## Calculated mean nearest-neighbour distance and density of crystals of space group P3m1 that contain sulfur

For this exercise I calculated the mean nearest-neighbour distance and density of 16 crystals of space group P3m1 that contain sulfur with PBE, running Quantum ESPRESSO, and collected the results in the table below. Only the mean atomic mass is not a calculated result here. The formula determines it.

\begin{tabular}{lrrr}
\hline
crystal & mean nearest-neighbour distance (Å) & mean atomic mass (u) & density (g/cm³) \\
\hline
Be3CdS4 & 2.1482 & 33.46 & 3.27 \\
NaCu4SO3 & 2.0310 & 39.69 & 5.13 \\
MgZnCdS3 & 2.4277 & 49.71 & 3.58 \\
MgZnSeS & 2.4514 & 50.18 & 3.57 \\
Mg6TeSe4S & 2.5832 & 51.78 & 3.14 \\
Be3Cd3Se2S4 & 2.2810 & 54.20 & 4.29 \\
Mg3HgSeS3 & 2.5074 & 56.08 & 3.74 \\
Zn3Se2S & 2.4148 & 64.36 & 4.78 \\
Zn6TeSe2S3 & 2.4086 & 64.50 & 4.72 \\
LaBiS3 & 2.8412 & 88.81 & 5.54 \\
HgSbS2 & 2.5870 & 96.62 & 5.33 \\
MgHg3Se2S2 & 2.6008 & 106.02 & 6.31 \\
SnPb2SeS2 & 2.9738 & 112.70 & 6.85 \\
MgHg5Se3S3 & 2.6048 & 113.36 & 6.68 \\
HgPbS2 & 2.6628 & 117.98 & 6.25 \\
Cd4Hg2Te5S & 2.7978 & 126.74 & 6.03 \\
\hline
\end{tabular}

No crystal in the table has a mean nearest-neighbour distance above that of SnPb2SeS2 (2.9738 Å) or below that of NaCu4SO3 (2.0310 Å). As a rule, where the mean nearest-neighbour distance is larger, the mean atomic mass is higher too. Not every pair fits. The mean atomic mass of Mg6TeSe4S is lower than that of Zn6TeSe2S3 (51.78 u against 64.50 u), although the mean nearest-neighbour distance of Mg6TeSe4S is larger (2.5832 Å against 2.4086 Å). Compare Mg6TeSe4S and MgHg5Se3S3: almost equal in mean nearest-neighbour distance, at 2.5832 Å and 2.6048 Å, yet far apart in mean atomic mass, at 51.78 u and 113.36 u.

Measured volumes are usually slightly smaller than those from PBE, and measured densities correspondingly slightly higher.